# Mean nearest-neighbour distance, minimum direct gap and surface energy of selected films with (010) faces

Using GPAW at the PBEsol level, the mean nearest-neighbour distance, minimum direct gap and surface energy were obtained for 6 films with (010) faces. They are listed below.

| crystal | crystal structure | film | mean nearest-neighbour distance (Å) | minimum direct gap (eV) | surface energy (J/m²) |
|---|---|---|---|---|---|
| GaAgTeSe(010) | Cc | 4.3 Å | 2.49 | 2.05 | 0.3 |
| CuBiS2(010) | Pnma | 3.9 Å | 2.28 | 1.03 | 0.3 |
| In3Sb2P(010) | Imm2 | 13.4 Å | 2.64 | 0.34 | 0.4 |
| CaF2(010) | Pnma | 5.3 Å | 2.20 | 6.90 | 0.6 |
| RbYCdAs2(010) | Cmc2_1 | 15.0 Å | 2.82 | 0.38 | 0.9 |
| GeSnO4(010) | P2_1/c | 7.0 Å | 1.90 | 1.85 | 1.2 |

CaF2(010) has the largest minimum direct gap in the table (6.90 eV) and In3Sb2P(010) the smallest (0.34 eV). On the whole, the minimum direct gap is smaller where the mean nearest-neighbour distance is larger. Compare GaAgTeSe(010) with CuBiS2(010): the mean nearest-neighbour distance is 2.49 Å and 2.28 Å respectively, so GaAgTeSe(010) has the larger mean nearest-neighbour distance, yet its minimum direct gap is larger (2.05 eV against 1.03 eV).